## Elastic constant C12, mean nearest-neighbour distance and shear modulus across crystals that contain oxygen

Here are elastic constant C12, mean nearest-neighbour distance and shear modulus for 9 crystals that contain oxygen. All values come from r2SCAN calculations run in the unnamed code.

| crystal | C12 (GPa) | mean nearest-neighbour distance (Å) | shear modulus (GPa) |
|---|---|---|---|
| CdBiO3 (R3) | 125 | 2.17 | 38.5 |
| SnO2 (fluorite) | 63 | 2.19 | 68.2 |
| LiTaO3 (cubic perovskite) | 78 | 2.13 | 113.3 |
| NaTaO3 (cubic perovskite) | 78 | 2.14 | 121.7 |
| BaGeO3 (cubic perovskite) | 117 | 2.12 | 122.8 |
| KTaO3 (cubic perovskite) | 83 | 2.16 | 135.3 |
| CaGeO3 (cubic perovskite) | 128 | 2.02 | 136.1 |
| SrGeO3 (cubic perovskite) | 124 | 2.06 | 136.7 |
| BaSiO3 (cubic perovskite) | 163 | 2.05 | 137.7 |

Roughly speaking, mean nearest-neighbour distance runs against elastic constant C12: a higher elastic constant C12 mostly goes with a smaller mean nearest-neighbour distance. Not every pair follows it. For CdBiO3 the elastic constant C12 is 125 GPa and for LiTaO3 it is 78 GPa, but the mean nearest-neighbour distance of CdBiO3 (2.17 Å) is larger than that of LiTaO3 (2.13 Å). Mean elastic constant C12: 80 GPa for the 3 crystals that contain tantalum, 120 GPa for all others.